Data brief: volume per atom and density of states near the Fermi level of crystals that contain silicon

This brief covers 12 crystals that contain silicon. Their volume per atom and density of states near the Fermi level were calculated with PBEsol, run in the unnamed plane-wave code.

| crystal | structure | volume per atom (Å³) | DOS within 0.2 eV of the Fermi level (states/eV per atom) |
|---|---|---|---|
| SiGe2Pb | Pmn2_1 | 25.8 | 0.10 |
| SiSn2C | P2_1/m | 21.0 | 0.09 |
| ZrHfSi2 | P2_1/m | 17.0 | 0.24 |
| HfMoSi | P-62m | 16.1 | 1.03 |
| TaSiAs | P4/nmm | 15.8 | 0.24 |
| ZrHfSiC | P4/mmm | 15.6 | 0.19 |
| ZrTi3Si3Ge | Pm | 15.5 | 0.36 |
| NiPd2Si6 | I4/mmm | 14.9 | 0.32 |
| Ti2PtMoSi4 | Pm | 14.6 | 0.46 |
| TiWSi2 | P-6m2 | 14.6 | 0.43 |
| TaWSiC | P3m1 | 13.0 | 0.59 |
| CoRuSiGe | P2_1 | 12.6 | 0.50 |

The density of states near the Fermi level of HfMoSi is the highest in the table, at 1.03 states/eV per atom, and that of SiSn2C the lowest, at 0.09 states/eV per atom. Where the density of states near the Fermi level is higher, the volume per atom is mostly smaller. HfMoSi and NiPd2Si6 run against this: HfMoSi has the higher density of states near the Fermi level (1.03 states/eV per atom against 0.32 states/eV per atom), yet its volume per atom is larger, 16.1 Å³ against 14.9 Å³.